For 13 crystals that contain oxygen, we calculated the band gaps. The calculations used PBE and were carried out in CP2K. The atomic positions and cells come from an earlier relaxation with PBEsol. The mean atomic mass comes from the formula alone, not from the calculations.

```
crystal    structure  mean atomic mass (u)  band gap (eV)
Sr2ZrHfO6       C2/m                    54          3.828
HfTiO4          P2_1                    48          2.504
Zr3TiO8        P-4m2                    37          2.317
Ga3InO6           R3                    42          2.149
LaTaO4         P-4m2                    64          2.032
SrTaNO2       I4/mcm                    63          0.994
SiPbO4        Pmn2_1                    50          0.329
HfW2GeO8      P4/mmm                    62          0.000
NaInO         P4/mmm                    51          0.000
TiOF            R-3m                    28          0.000
Ba2ZrMoO6      Fm-3m                    56          0.000
HfTi2VO8        Pmmm                    38          0.000
La2InRuO6       I4/m                    59          0.000
```

Split the table in two. The 3 crystals that contain zirconium average 2.048 eV in band gap, and the remaining ones average 0.801 eV. There is no clear link between the mean atomic mass and the band gap in these crystals.